The table lists 8 films with (010) faces. For each, it gives the ionisation energy, band gap and electron affinity. All values were calculated with optB88-vdW in CP2K. Before these calculations, the structures were relaxed. The method for that step was PBEsol.

| crystal | crystal structure | film | ionisation energy (eV) | band gap (eV) | electron affinity (eV) |
|---|---|---|---|---|---|
| HfTiO4(010) | Pc | 15.8 Å | 8.2 | 3.15 | 5.1 |
| Sc2AlIn2N5(010) | Imm2 | 9.1 Å | 4.5 | 1.11 | 3.4 |
| Y4InN5(010) | Immm | 9.7 Å | 3.8 | 0.83 | 2.9 |
| Al2O3(010) | Pbcn | 7.2 Å | 6.7 | 2.42 | 4.3 |
| ZnCd2Te3(010) | Imm2 | 13.5 Å | 5.2 | 1.41 | 3.8 |
| LiGaS2(010) | Pna2_1 | 11.8 Å | 6.6 | 2.83 | 3.8 |
| AlBN2(010) | Cm | 8.2 Å | 5.0 | 2.03 | 3.0 |
| BaH2(010) | Pnma | 4.1 Å | 4.4 | 2.78 | 1.6 |

- The top value of the electron affinity belongs to HfTiO4(010): 5.1 eV. The bottom value belongs to BaH2(010): 1.6 eV.
- Compare the ionisation energy with the electron affinity. Crystals with a higher ionisation energy mostly have a larger electron affinity too. This is a tendency, not a rule.
- AlBN2(010) and Sc2AlIn2N5(010) break this trend. AlBN2(010) has the higher ionisation energy of the two, 5.0 eV against 4.5 eV. Yet its electron affinity is smaller: 3.0 eV against 3.4 eV.